**Survey of mean nearest-neighbour distance and surface energy across films with (110) faces**

For 20 films with (110) faces, the mean nearest-neighbour distance and surface energy were calculated with MEAM using LAMMPS, and the results are collected in the table below.

| crystal | crystal structure | film | mean nearest-neighbour distance (Å) | surface energy (J/m²) |
|---|---|---|---|---|
| Ir(110) | fcc | 12.2 Å | 2.712 | 3.059 |
| Rh(110) | fcc | 5.3 Å | 2.679 | 2.922 |
| Mo(110) | bcc | 13.2 Å | 2.725 | 2.844 |
| TiCo(110) | CsCl type | 10.4 Å | 2.501 | 2.804 |
| TiN(110) | rock salt | 13.5 Å | 2.096 | 2.622 |
| Nb(110) | bcc | 13.9 Å | 2.731 | 2.265 |
| Fe3Co2Ni(110) | P4/mmm | 8.1 Å | 2.430 | 2.185 |
| FeCo3(110) | P4/mmm | 3.5 Å | 2.325 | 2.106 |
| FePd(110) | P4/mmm | 15.3 Å | 2.639 | 2.064 |
| Ni(110) | fcc | 7.3 Å | 2.437 | 2.030 |
| Ni4W(110) | I4/m | 8.0 Å | 2.475 | 1.878 |
| AlPt(110) | CsCl type | 15.3 Å | 2.622 | 1.853 |
| FeCoNi2(110) | Pmm2 | 4.1 Å | 2.430 | 1.802 |
| Pd(110) | fcc | 13.9 Å | 2.696 | 1.727 |
| CoPd(110) | Pmmm | 4.2 Å | 2.511 | 1.725 |
| FePd3(110) | Pmmm | 6.7 Å | 2.692 | 1.652 |
| NiCu(110) | P4/nmm | 7.0 Å | 2.471 | 1.604 |
| Cu2Pt(110) | Immm | 10.9 Å | 2.565 | 1.490 |
| NiCu3(110) | Pmmm | 6.2 Å | 2.494 | 1.242 |
| Al2Pt(110) | antifluorite | 16.8 Å | 2.567 | 0.844 |

There is no evident trend linking the mean nearest-neighbour distance to the surface energy across these entries.